## Band gap and effective hole mass across a set of crystals that contain chlorine

Calculated values of band gap and effective hole mass for 7 crystals that contain chlorine are collected in the table. The calculations used LDA in SIESTA. All structures come from an earlier relaxation with PBE+D3(BJ), a different method.

```
crystal             band gap (eV)  hole mass (mₑ)
Si2GePb3Cl18 (R32)           2.06           3.001
SiGe2Pb3Cl18 (R32)           1.98           2.985
LiYPCl (R3m)                 1.78           1.587
AlAuCl4 (C2/m)               1.53           2.555
ScAuCl4 (C2/m)               0.99           1.685
HfTi3N4Cl4 (Cmm2)            0.73           0.337
Ti2BrN2Cl (Pmm2)             0.51           0.262
```

- At the top of the range, Si2GePb3Cl18 reaches a band gap of 2.06 eV. At the bottom stands Ti2BrN2Cl with 0.51 eV.
- Crystals with a larger band gap mostly have a larger effective hole mass as well, though not without exceptions.
- Against the trend, the effective hole mass of LiYPCl (1.587 mₑ) is smaller than that of AlAuCl4 (2.555 mₑ), even though the band gap of LiYPCl is larger, 1.78 eV against 1.53 eV.